**Calculated mean nearest-neighbour distance and surface energy of films that contain silver**

We calculated the mean nearest-neighbour distance and surface energy for 7 films that contain silver using PET-OMat-S in UPET 0.3.1, and the results are gathered in the table.

```json
[
  {"crystal": "CsAgCl2(001)", "crystal structure": "Cmcm", "film": "11.1 Å", "mean nearest-neighbour distance (Å)": 2.8092, "surface energy (J/m²)": 0.103},
  {"crystal": "AgPtBi2(10-10)", "crystal structure": "P-3m1", "film": "3.8 Å", "mean nearest-neighbour distance (Å)": 2.7958, "surface energy (J/m²)": 0.424},
  {"crystal": "In3NiAg(11-20)", "crystal structure": "P3m1", "film": "9.3 Å", "mean nearest-neighbour distance (Å)": 2.6972, "surface energy (J/m²)": 0.568},
  {"crystal": "Ca2Ag7(001)", "crystal structure": "Cmcm", "film": "14.3 Å", "mean nearest-neighbour distance (Å)": 2.9109, "surface energy (J/m²)": 0.694},
  {"crystal": "SrAgAs(11-20)", "crystal structure": "P6_3/mmc", "film": "6.7 Å", "mean nearest-neighbour distance (Å)": 2.7822, "surface energy (J/m²)": 0.774},
  {"crystal": "Al2CuAg2(001)", "crystal structure": "C2/m", "film": "13.9 Å", "mean nearest-neighbour distance (Å)": 2.6893, "surface energy (J/m²)": 0.957},
  {"crystal": "Ti2AlCo4Ag(100)", "crystal structure": "Cmmm", "film": "6.0 Å", "mean nearest-neighbour distance (Å)": 2.4378, "surface energy (J/m²)": 2.052}
]
```

By and large, the mean nearest-neighbour distance and the surface energy move in opposite directions here: where the mean nearest-neighbour distance is larger, the surface energy is usually lower. There are exceptions, Ca2Ag7(001) among them. Its mean nearest-neighbour distance (2.9109 Å) is larger than that of AgPtBi2(10-10) (2.7958 Å), while its surface energy (0.694 J/m²) is higher than that of AgPtBi2(10-10) (0.424 J/m²). Of all entries, Ca2Ag7(001) has the largest mean nearest-neighbour distance (2.9109 Å) and Ti2AlCo4Ag(100) has the smallest mean nearest-neighbour distance (2.4378 Å).